Calculated density of states near the Fermi level and change in volume per atom of point defects in crystals that contain gallium

Listed here are 12 point defects in crystals that contain gallium together with their density of states near the Fermi level and change in volume per atom. The calculations used r2SCAN as implemented in VASP.

```
crystal         crystal structure                      defect  DOS within 0.4 eV of the Fermi level (states/eV per atom)  change in volume (%)
Al2GaInSb4                   P222  Cd-doped, cell of 32 atoms                                                        0.3                 0.637
Ga2SbAs                       R3m  Ge-doped, cell of 28 atoms                                                        0.1                -0.392
GaInTe2                      R-3m                      25% As                                                        0.3                -7.127
Al2GaIn3Sb3As3                 Cm                    11.1% Ge                                                        0.1                -0.579
Li2GaAu                     F-43m  Si-doped, cell of 32 atoms                                                        0.3                -0.925
ZrGa3                      I4/mmm                    16.7% Al                                                        0.3                -0.271
GaCuS2                       R-3m  Sn-doped, cell of 28 atoms                                                        0.3                 2.312
Ga2SbP                        R3m                      25% Cd                                                        0.2                 2.652
Ta3Ga2                     P4/mbm  Pb-doped, cell of 30 atoms                                                        0.3                 2.027
Ga2Mo2C                  P6_3/mmc                       25% V                                                        0.5                -2.739
Li2GaRh                     F-43m  Pd-doped, cell of 32 atoms                                                        0.3                 0.704
GaW3                        Pm-3n  Al-doped, cell of 32 atoms                                                        0.4                 0.031
```

- At the top of the range in change in volume per atom stands Ga2SbP with 25% Cd with 2.652 %. At the bottom stands GaInTe2 with 25% As with -7.127 %.
- Sorting the table by change in volume per atom leaves the density of states near the Fermi level without any clear pattern.
- The 3 crystals that contain indium have a mean change in volume per atom of -2.356 %, the others one of 0.378 %.